# Calculated maximum zone-centre phonon frequency without LO shift, formation energy and minimum direct gap of crystals that contain tellurium

Listed below are 8 crystals that contain tellurium together with their maximum zone-centre phonon frequency without LO shift, formation energy and minimum direct gap. Each value comes from a calculation with r2SCAN in the unnamed plane-wave code.

```
crystal	max. phonon at Γ, no LO shift (cm⁻¹)	formation energy (eV/atom)	minimum direct gap (eV)
LiAlTe2 (I-42d)	337.9	-0.8591	2.8
LiAuTe (Fddd)	299.3	-0.5829	2.0
ScCuTe2 (I-42d)	239.7	-0.7601	1.3
MgPb3Te2Se2 (R3m)	211.7	-0.7138	1.0
Mg2Cd2HgTe5 (R3m)	272.1	-0.6864	0.9
CdCu2SiTe4 (I-42m)	350.3	-0.2320	0.7
BeCd5Te4Se2 (P3m1)	451.4	-0.5617	0.7
ZnHgTeS (P-4m2)	265.8	-0.4327	0.3
```

The highest formation energy in the table belongs to CdCu2SiTe4 (-0.2320 eV/atom), and the lowest belongs to LiAlTe2 (-0.8591 eV/atom). In most cases, a higher formation energy goes together with a smaller minimum direct gap. Comparing LiAuTe with MgPb3Te2Se2 shows an exception. The formation energy of LiAuTe is higher (-0.5829 eV/atom against -0.7138 eV/atom), while its minimum direct gap is larger (2.0 eV against 1.0 eV). Taking the 3 crystals that contain cadmium as one group, their mean formation energy is -0.4934 eV/atom. The remaining crystals have a mean of -0.6697 eV/atom.